Exercise: band gaps across crystals that contain selenium

Using SIESTA with revPBE, band gaps were computed for 7 crystals that contain selenium, and these values make up the table below. Before these calculations, all structures were relaxed with a different method, PBEsol. The mean atomic mass is not a calculated result: it follows directly from the formula.

| crystal | band gap (eV) | mean atomic mass (u) |
|---|---|---|
| KY3TeSeS3 (P-6) | 1.21 | 67.6 |
| Sn4Se3S5 (Cm) | 0.65 | 72.7 |
| Zn2Cd2Te2SeS (P3m1) | 0.97 | 90.2 |
| Hf4Se3S5 (Cm) | 0.21 | 92.6 |
| In3Sn4SbSe10 (Pm) | 0.00 | 96.2 |
| InSn2SbSe5 (Cm) | 0.00 | 96.5 |
| TaBiSe4 (Cmmm) | 0.00 | 117.6 |

Averaged over the 4 crystals that contain sulfur, the band gap comes to 0.76 eV, compared with 0.00 eV for the rest. As a rule, though not without exceptions, a higher mean atomic mass goes with a smaller band gap in this table. Against the tendency, Zn2Cd2Te2SeS combines a higher mean atomic mass than Sn4Se3S5 (90.2 u against 72.7 u) with a band gap that is larger (0.97 eV against 0.65 eV).